## Density of states near the Fermi level and Fermi velocity for crystals of three elements

Using FLEUR MaX-R8.1 with LDA (VWN), we calculated the density of states near the Fermi level and Fermi velocity of 10 crystals of three elements, and the results are collected in the table. Relaxation of the structures had been done with PBE ahead of these runs. Unlike the other columns, the mean atomic mass comes directly from the formula, not from calculation.

```json
[
  {"crystal": "InAu2Sn (F-43m)", "DOS within 0.2 eV of the Fermi level (states/eV per atom)": 0.5, "mean Fermi velocity (×10⁵ m/s)": 11.2, "mean atomic mass (u)": 156.87},
  {"crystal": "NbCo2Ru (P4/mmm)", "DOS within 0.2 eV of the Fermi level (states/eV per atom)": 1.1, "mean Fermi velocity (×10⁵ m/s)": 3.2, "mean atomic mass (u)": 77.96},
  {"crystal": "NaScSn (half-Heusler)", "DOS within 0.2 eV of the Fermi level (states/eV per atom)": 0.3, "mean Fermi velocity (×10⁵ m/s)": 4.0, "mean atomic mass (u)": 62.22},
  {"crystal": "AlSbP2 (P-4m2)", "DOS within 0.2 eV of the Fermi level (states/eV per atom)": 0.4, "mean Fermi velocity (×10⁵ m/s)": 5.1, "mean atomic mass (u)": 52.67},
  {"crystal": "Cu2AgSn (F-43m)", "DOS within 0.2 eV of the Fermi level (states/eV per atom)": 0.2, "mean Fermi velocity (×10⁵ m/s)": 11.3, "mean atomic mass (u)": 88.42},
  {"crystal": "Hg2TeSe (P4/mmm)", "DOS within 0.2 eV of the Fermi level (states/eV per atom)": 0.6, "mean Fermi velocity (×10⁵ m/s)": 6.5, "mean atomic mass (u)": 151.94},
  {"crystal": "Al2SbAs (P-4m2)", "DOS within 0.2 eV of the Fermi level (states/eV per atom)": 0.4, "mean Fermi velocity (×10⁵ m/s)": 9.4, "mean atomic mass (u)": 62.66},
  {"crystal": "MnFe2Co (Pmmm)", "DOS within 0.2 eV of the Fermi level (states/eV per atom)": 2.0, "mean Fermi velocity (×10⁵ m/s)": 2.3, "mean atomic mass (u)": 56.39},
  {"crystal": "AgAu2Sn (F-43m)", "DOS within 0.2 eV of the Fermi level (states/eV per atom)": 0.3, "mean Fermi velocity (×10⁵ m/s)": 9.6, "mean atomic mass (u)": 155.13},
  {"crystal": "CuAuSn2 (P-3m1)", "DOS within 0.2 eV of the Fermi level (states/eV per atom)": 0.3, "mean Fermi velocity (×10⁵ m/s)": 11.0, "mean atomic mass (u)": 124.48}
]
```

- Values of Fermi velocity range from 2.3 ×10⁵ m/s for MnFe2Co up to 11.3 ×10⁵ m/s for Cu2AgSn.
- Crystals with a higher mean atomic mass mostly have a higher Fermi velocity as well, though not without exceptions.
- AgAu2Sn and Cu2AgSn run against this tendency: AgAu2Sn has the higher mean atomic mass of the two (155.13 u against 88.42 u), yet its Fermi velocity is lower (9.6 ×10⁵ m/s against 11.3 ×10⁵ m/s).